### Gap between filled and empty levels, distance to the site's neighbours and change in volume per atom across arsenic-doped crystals, computed values

This report covers 8 arsenic-doped crystals. Their gap between filled and empty levels, distance to the site's neighbours and change in volume per atom were obtained from PBEsol calculations carried out with the unnamed plane-wave code.

```
crystal,crystal structure,defect,gap between filled and empty levels (eV),mean distance to neighbours (Å),change in volume (%)
Sn3Te2S,P-3m1,"As-doped, cell of 24 atoms",0.000,2.942,-1.77
AlSb,zinc blende,"As-doped, cell of 32 atoms",1.100,2.503,-1.49
Al3Ga4Sb7,Cm,"As-doped, cell of 42 atoms",0.562,2.499,-1.16
Bi2O3,P31c,"As-doped, cell of 40 atoms",1.475,1.823,-0.98
CdHg2Se2S,Cmc2_1,"As-doped, cell of 36 atoms",0.000,2.555,0.43
MgCd5S6,P3m1,"As-doped, cell of 36 atoms",0.000,2.571,0.59
ZnP2,Pna2_1,"As-doped, cell of 24 atoms",1.248,2.369,1.08
GaP,zinc blende,"As-doped, cell of 32 atoms",0.483,2.503,1.35
```

The mean gap between filled and empty levels is 0.000 eV among the 3 crystals that contain sulfur and 0.974 eV among the rest. Most crystals with a larger gap between filled and empty levels show a smaller distance to the site's neighbours, but this holds as a tendency rather than a rule. Compare As-doped AlSb with As-doped Al3Ga4Sb7. Although As-doped AlSb has a larger gap between filled and empty levels (1.100 eV versus 0.562 eV), its distance to the site's neighbours is larger (2.503 Å versus 2.499 Å).